Calculated mean nearest-neighbour distance, longitudinal speed of sound, Poisson's ratio and shear modulus for crystals that contain zinc

For 8 crystals that contain zinc, we calculated the mean nearest-neighbour distance, longitudinal speed of sound, Poisson's ratio and shear modulus with Stillinger-Weber, using LAMMPS 22 Jul 2025. The results are collected in the following table.

| crystal | structure | mean nearest-neighbour distance (Å) | longitudinal speed of sound (km/s) | Poisson's ratio | shear modulus (GPa) |
|---|---|---|---|---|---|
| Zn6TeSeS4 | P3m1 | 2.387 | 5.7 | 0.3416 | 35 |
| Zn8TeSe2S5 | Pm | 2.390 | 5.3 | 0.3236 | 34 |
| Zn2Cd2TeSe3 | Fmm2 | 2.540 | 4.2 | 0.2863 | 30 |
| Zn4HgSe2S3 | Cm | 2.401 | 4.6 | 0.3385 | 28 |
| Zn4HgSe2S3 | R3m | 2.401 | 4.6 | 0.3387 | 28 |
| Zn2Cd3Te3S2 | R3m | 2.561 | 4.0 | 0.3166 | 24 |
| ZnHg3Se2S2 | Cm | 2.476 | 3.6 | 0.3347 | 24 |
| Zn3Cd2HgTe3Se3 | P31m | 2.595 | 3.7 | 0.3211 | 23 |

- Looking at the Poisson's ratio column, the values range from 0.2863 for Zn2Cd2TeSe3 up to 0.3416 for Zn6TeSeS4.
- The Poisson's ratio and the mean nearest-neighbour distance tend to move in opposite directions: where the Poisson's ratio is higher, the mean nearest-neighbour distance is usually smaller.
- This does not hold for Zn3Cd2HgTe3Se3 and Zn2Cd2TeSe3. The Poisson's ratio of Zn3Cd2HgTe3Se3 is higher (0.3211 against 0.2863), but its mean nearest-neighbour distance of 2.595 Å is larger than the 2.540 Å of Zn2Cd2TeSe3.
- Averaged over the 3 crystals that contain cadmium, the Poisson's ratio is 0.3080. For the remaining crystals the mean is 0.3354.